## Minimum direct gaps across crystals of space group R3m

GPAW 26.7.0 calculations at the r2SCAN level gave the minimum direct gaps of the 7 crystals of space group R3m listed here. Crystal structures come from a prior relaxation with PBEsol. The mean atomic mass is not a calculated result but follows from the formula.

| crystal | mean atomic mass (u) | minimum direct gap (eV) |
|---|---|---|
| KNbO3 | 36.00 | 3.5 |
| ZnAlPS | 38.85 | 2.6 |
| MgZnTe2 | 86.22 | 1.9 |
| Hf2GeN4 | 69.38 | 1.0 |
| InAlSb2 | 96.33 | 0.9 |
| AgAuI2 | 139.66 | 0.6 |
| HgPbTeS | 141.86 | 0.6 |

Where the minimum direct gap is larger, the mean atomic mass is mostly lower. Compare MgZnTe2 and Hf2GeN4: the minimum direct gap is 1.9 eV against 1.0 eV, the mean atomic mass 86.22 u against 69.38 u, so MgZnTe2 combines a larger minimum direct gap with a mean atomic mass that is higher.